## Calculated mean nearest-neighbour distance and formation energy for crystals that contain zirconium

The table below contains 12 crystals that contain zirconium. For each of them it gives the mean nearest-neighbour distance and formation energy, which were calculated with PET-MAD-S 1.6 using UPET.

```
crystal              mean nearest-neighbour distance (Å)  formation energy (eV/atom)
ZrHfIn3Au3 (Fmm2)                                 2.9886                       -0.35
ZrTaSi2 (Cmmm)                                    2.6175                       -0.36
ZrNbGe4 (F222)                                    2.6818                       -0.43
ZrAlCu (Imma)                                     2.6891                       -0.45
ZrAs2 (Pnma)                                      2.7302                       -0.95
Zr4PdPt3Ge4 (P-43m)                               2.6691                       -1.02
MgZr2PbS6 (Pmm2)                                  2.4471                       -1.36
Zr2CN (P4/mmm)                                    2.3257                       -1.57
Zr2HfNb2N5 (R3m)                                  2.2308                       -1.64
ZrS2 (I4_1/amd)                                   2.5454                       -1.71
ZrHf3N4 (C2/m)                                    2.2594                       -1.93
Cs2ZrF6 (P-3m1)                                   2.2566                       -3.72
```

- In most cases, a crystal whose formation energy is higher also has a mean nearest-neighbour distance that is larger, although there are exceptions.
- ZrTaSi2 and ZrAs2 go against this tendency. The formation energy of ZrTaSi2 (-0.36 eV/atom) is higher than that of ZrAs2 (-0.95 eV/atom), yet its mean nearest-neighbour distance (2.6175 Å) is smaller than the mean nearest-neighbour distance of ZrAs2 (2.7302 Å).
- The highest formation energy in the table belongs to ZrHfIn3Au3, at -0.35 eV/atom. The lowest belongs to Cs2ZrF6, at -3.72 eV/atom.